# Density, volume per atom and density of states near the Fermi level for crystals of space group Pm

For 10 crystals of space group Pm, density, volume per atom and density of states near the Fermi level were calculated with optB88-vdW, using CP2K 2026.2.

| crystal | density (g/cm³) | volume per atom (Å³) | DOS within 0.2 eV of the Fermi level (states/eV per atom) |
|---|---|---|---|
| Ti3TaSi3Ge | 6.41 | 15.58 | 0.6 |
| TiNbTe2Se2 | 5.89 | 26.04 | 0.6 |
| ZrNb2IrSi4 | 7.61 | 15.86 | 0.6 |
| Zr3NbSi2Ge2 | 6.55 | 18.00 | 0.4 |
| Zr3TaSi2Ge2 | 7.59 | 17.93 | 0.4 |
| Ni2PdPtSiGe3 | 9.05 | 15.25 | 0.3 |
| Ni4SiGe3 | 7.31 | 13.66 | 0.3 |
| Pt4SiGe3 | 12.56 | 16.96 | 0.3 |
| Co2Pt2Si3Ge | 9.82 | 14.06 | 0.2 |
| PdPtTe2S2 | 7.70 | 22.32 | 0.2 |

The density and the density of states near the Fermi level tend to move in opposite directions: a higher density mostly comes with a lower density of states near the Fermi level. ZrNb2IrSi4 does not fit this trend. Its density is higher than that of Zr3NbSi2Ge2 (7.61 g/cm³ against 6.55 g/cm³), yet its density of states near the Fermi level is higher (0.6 states/eV per atom against 0.4 states/eV per atom). Pt4SiGe3 is also an exception. Its density is higher than that of PdPtTe2S2 (12.56 g/cm³ against 7.70 g/cm³), yet its density of states near the Fermi level is higher (0.3 states/eV per atom against 0.2 states/eV per atom). For Zr3TaSi2Ge2 and PdPtTe2S2 the density is close, 7.59 g/cm³ and 7.70 g/cm³, while the density of states near the Fermi level is clearly apart, 0.4 states/eV per atom and 0.2 states/eV per atom.